# Calculated minimum direct gaps of crystals of space group R3m

Using Quantum ESPRESSO with LDA, we computed minimum direct gaps for 12 crystals of space group R3m. The values follow. Relaxation of the structures was done earlier with rev-vdW-DF2. Unlike the other columns, the mean atomic mass follows from the formula alone.

| crystal | minimum direct gap (eV) | mean atomic mass (u) |
|---|---|---|
| HgPbSeS | 0.653 | 130 |
| GeSb2Te4 | 0.261 | 118 |
| GeSnI2Br2 | 1.663 | 101 |
| HgSnS2 | 0.767 | 96 |
| GeSnTeS | 0.325 | 88 |
| BaSnPCl | 1.121 | 81 |
| Ga2PBr | 1.402 | 63 |
| Ga2PF | 0.796 | 47 |
| Zn3GeO4 | 0.764 | 42 |
| KScH2F2 | 3.193 | 21 |
| SiC | 1.674 | 20 |
| NaScH2F2 | 3.083 | 18 |

A larger minimum direct gap mostly goes with a lower mean atomic mass. An exception: GeSnI2Br2 has the larger minimum direct gap (1.663 eV against 0.764 eV for Zn3GeO4) but a higher mean atomic mass (101 u against 42 u). With 3.193 eV, KScH2F2 tops the table in minimum direct gap. At the bottom is GeSb2Te4, with 0.261 eV.